Results for sheets that contain oxygen, electron affinity and band gap

This table covers 9 sheets that contain oxygen. For each, the electron affinity and band gap were computed with HSE06@PBE. GPAW was used. Relaxation of the structures was done beforehand, with rev-vdW-DF2.

```
crystal,form,electron affinity (eV),band gap (eV)
WBr2O2,2 layers,5.7,1.84
ZnPtO2,2 layers,4.6,2.19
SnO,3 layers,3.0,2.63
As3H5O10,2 layers,3.7,5.11
LiHO,single layer,1.0,5.60
PbC2O4,2 layers,2.3,4.35
GeSn3O4,single layer,2.4,3.76
CdH2O2,3 layers,2.2,3.45
MgSnO2,3 layers,3.5,1.92
```

The electron affinity ranges from 1.0 eV for LiHO to 5.7 eV for WBr2O2. A tendency is seen between electron affinity and band gap. Where the electron affinity is larger, the band gap is mostly smaller. Against this tendency, the band gap of As3H5O10 (5.11 eV) is larger than that of CdH2O2 (3.45 eV), although As3H5O10 has a larger electron affinity (3.7 eV against 2.2 eV). Of these crystals, 3 contain hydrogen. Their mean electron affinity is 2.3 eV. For the others, it is 3.6 eV.